Calculated lattice parameter a, formation energy and band gap for crystals of space group F-43m

We calculated the lattice parameter a, formation energy and band gap of 7 crystals of space group F-43m with WC. The calculations were run in ABINIT, and the results are collected in the table below.

```
crystal	a (Å)	formation energy (eV/atom)	band gap (eV)
LiHfAlPd	6.27	-0.62	0.81
LiCdPtSn	6.52	-0.51	0.00
LiZrAlPd	6.31	-0.65	0.87
LiInPtSn	6.60	-0.48	0.00
BaSrZrTiO6	8.09	-3.29	2.42
LiTiAlPd	6.10	-0.59	0.85
LiMgPtSn	6.43	-0.70	0.00
```

The largest lattice parameter a in the table belongs to BaSrZrTiO6 (8.09 Å). The smallest lattice parameter a belongs to LiTiAlPd (6.10 Å). The lattice parameter a does not follow the formation energy in any clear way across the crystals listed.

These results do not tell us whether every crystal here can be made. A few of them exist only on paper.